## The elastic constant C33, longitudinal speed of sound, transverse speed of sound and Young's modulus of crystals of space group P4/mmm that contain oxygen

I ran MACE-MPA-0 calculations in MACE for 14 crystals of space group P4/mmm that contain oxygen, and the table below gives the elastic constant C33, longitudinal speed of sound, transverse speed of sound and Young's modulus that came out of them.

| crystal | C33 (GPa) | longitudinal speed of sound (km/s) | transverse speed of sound (km/s) | Young's modulus (GPa) |
|---|---|---|---|---|
| Ba2ZnHgO4 | 87.6 | 3.657 | 1.92 | 62.36 |
| Ba2TaSbO6 | 167.4 | 5.062 | 2.76 | 140.19 |
| MgCdO2 | 204.4 | 6.169 | 3.30 | 165.20 |
| Ba3ZrRu2O9 | 257.1 | 6.147 | 3.28 | 185.84 |
| TiSnPb2O6 | 259.2 | 5.628 | 3.09 | 207.70 |
| Ba2CaSn3O9 | 260.2 | 6.243 | 3.57 | 203.15 |
| TiRuPb2O6 | 267.1 | 5.548 | 2.78 | 178.15 |
| Ba4Zr3SnO12 | 272.8 | 6.433 | 3.69 | 210.55 |
| Sr2TiBiO6 | 275.4 | 6.038 | 3.44 | 180.85 |
| HfNbPb2O6 | 285.6 | 5.107 | 2.46 | 150.11 |
| KLaTiRuO6 | 293.3 | 6.926 | 3.61 | 192.68 |
| HfAl2SnO6 | 314.7 | 6.924 | 3.98 | 284.57 |
| CaHf2PbO6 | 325.6 | 5.831 | 3.18 | 215.10 |
| ReWO6 | 561.0 | 7.257 | 4.09 | 293.09 |

The longitudinal speed of sound and the transverse speed of sound broadly go together here, so that a higher longitudinal speed of sound usually comes with a higher transverse speed of sound. MgCdO2 and Sr2TiBiO6 go against the trend. With a longitudinal speed of sound of 6.169 km/s, MgCdO2 lies above Sr2TiBiO6 at 6.038 km/s, while its transverse speed of sound is lower, at 3.30 km/s against 3.44 km/s. The highest longitudinal speed of sound belongs to ReWO6 and the lowest longitudinal speed of sound belongs to Ba2ZnHgO4, with values of 7.257 km/s and 3.657 km/s.